The degree of spin polarisation near the Fermi level and density of states near the Fermi level given below for 10 crystals of four elements come from calculations with PBE in GPAW. All structures were relaxed with PBE+D3(BJ) before these calculations.

| crystal | structure | degree of spin polarisation (%) | DOS within 0.2 eV of the Fermi level (states/eV per atom) |
|---|---|---|---|
| VMoSe2S2 | P3m1 | 37.8 | 0.294 |
| VSbAs2Br2 | P-6m2 | 25.1 | 0.425 |
| ReWSeS3 | P3m1 | 19.3 | 0.462 |
| VPtSe3S | P3m1 | 76.5 | 0.463 |
| VSnSe3S | Cm | 36.3 | 0.475 |
| VFeSe2S2 | P-6m2 | 33.9 | 0.521 |
| ZrTiBr3Cl3 | P31m | 80.5 | 0.534 |
| Co3Ni2Si3Ge2 | Cmmm | 15.9 | 0.597 |
| MgMnPCl | R3m | 63.6 | 0.610 |
| CaNiPI | R3m | 5.0 | 0.812 |

Across the table, the density of states near the Fermi level ranges from 0.294 states/eV per atom for VMoSe2S2 to 0.812 states/eV per atom for CaNiPI. Within this table, the degree of spin polarisation near the Fermi level and the density of states near the Fermi level show no clear relation to each other. For the 5 crystals that contain vanadium, the mean density of states near the Fermi level comes to 0.436 states/eV per atom, and for the rest it comes to 0.603 states/eV per atom.